# Crystals of three elements compared by elastic constant C44 and volume per atom

The elastic constant C44 and volume per atom of 6 crystals of three elements were calculated with r2SCAN, using the unnamed code, and are collected in the table.

```
crystal,C44 (GPa),volume per atom (Å³)
NaMgP (P4/nmm),18,21.27
ZnCd3Se4 (P-43m),26,27.20
Ge4TeSe3 (R3m),29,25.08
TiAlAg (P3m1),33,16.59
InAuPd2 (P-3m1),54,17.26
Nb4C3N (Pm-3m),166,11.12
```

The extremes of volume per atom are ZnCd3Se4 with 27.20 Å³ and Nb4C3N with 11.12 Å³. The elastic constant C44 tends to fall as the volume per atom rises. The tendency does not hold for ZnCd3Se4 and NaMgP. Although ZnCd3Se4 has the larger volume per atom of the two (27.20 Å³, 21.27 Å³), its elastic constant C44 of 26 GPa is higher than the 18 GPa of NaMgP.